# Debye temperature, lattice parameter c, elastic constant C44 and bulk modulus of crystals of space group P4/m

The table lists the Debye temperature, lattice parameter c, elastic constant C44 and bulk modulus of 6 crystals of space group P4/m, calculated with MACE-MPA-0 in MACE. Calculations of this kind do not show whether all of these crystals can be made. Some of them exist only on paper.

\begin{tabular}{lrrrr}
\hline
crystal & elastic Debye temperature (K) & c (Å) & C44 (GPa) & bulk modulus (GPa) \\
\hline
Na2TaNbO6 & 603.1 & 4.005 & 80 & 131.8 \\
Sr2NbSnO6 & 479.6 & 4.156 & 67 & 124.7 \\
Li2VBiO6 & 486.7 & 4.019 & 43 & 117.7 \\
Sr2ZrSnO6 & 525.0 & 4.204 & 82 & 140.0 \\
Li2TaNbO6 & 599.5 & 3.967 & 66 & 140.4 \\
Sr2HfPbO6 & 430.4 & 4.248 & 76 & 133.1 \\
\hline
\end{tabular}

A larger lattice parameter c mostly goes with a lower Debye temperature in this table. Compared with Li2TaNbO6, Na2TaNbO6 goes against the tendency. Its lattice parameter c is larger (4.005 Å against 3.967 Å), but its Debye temperature is higher (603.1 K against 599.5 K).

For the 3 crystals that contain strontium, the mean Debye temperature is 478.3 K, against 563.1 K for the rest. The highest Debye temperature in the table belongs to Na2TaNbO6, at 603.1 K, and the lowest to Sr2HfPbO6, at 430.4 K.